Maximum atomic spin moment, change in volume per atom and gap between filled and empty levels of point defects in crystals that contain oxygen

Using HSE06 as implemented in the unnamed code, we computed the maximum atomic spin moment, change in volume per atom and gap between filled and empty levels of 10 point defects in crystals that contain oxygen, and the table shows them side by side.

| crystal | crystal structure | defect | max. spin moment of an atom (μB) | change in volume (%) | gap between filled and empty levels (eV) |
|---|---|---|---|---|---|
| Cd5S4O | I-4m2 | P-doped, cell of 30 atoms | 0.444 | 0.34 | 0.854 |
| SiO2 | I-42d | Ga-doped, cell of 48 atoms | 0.160 | 1.38 | 0.337 |
| BiFeO3 | R3c | In-doped, cell of 40 atoms | 4.077 | 2.31 | 3.498 |
| CrIn2TeO8 | Cmmm | F-doped, cell of 24 atoms | 2.533 | 1.05 | 2.026 |
| InAgSe2O8 | C2/m | F-doped, cell of 48 atoms | 0.446 | -2.58 | 1.560 |
| NbAlO4 | C2/m | P-doped, cell of 48 atoms | 0.424 | 2.50 | 2.006 |
| Li2O | antifluorite | Hg-doped, cell of 48 atoms | 0.159 | 6.59 | 1.341 |
| Ca2VO3 | C2/m | Zr-doped, cell of 48 atoms | 2.399 | 1.02 | 0.955 |
| NbGaO4 | C2/m | 25% Zn | 0.738 | 1.96 | 1.574 |
| GeO2 | P3_121 | Fe-doped, cell of 27 atoms | 3.230 | 1.60 | 2.394 |

In most rows, gap between filled and empty levels and maximum atomic spin moment move together: a larger gap between filled and empty levels usually comes with a larger maximum atomic spin moment. One pair that goes against it is P-doped NbAlO4 and Zr-doped Ca2VO3. Although P-doped NbAlO4 has the larger gap between filled and empty levels, 2.006 eV compared with 0.955 eV, its maximum atomic spin moment of 0.424 μB is smaller than the 2.399 μB of Zr-doped Ca2VO3.

Of all the crystals listed, In-doped BiFeO3 has the largest gap between filled and empty levels (3.498 eV) and Ga-doped SiO2 the smallest gap between filled and empty levels (0.337 eV). A close match in gap between filled and empty levels does not guarantee one in maximum atomic spin moment. F-doped CrIn2TeO8 (2.026 eV) and P-doped NbAlO4 (2.006 eV) show this, with maximum atomic spin moments of 2.533 μB and 0.424 μB.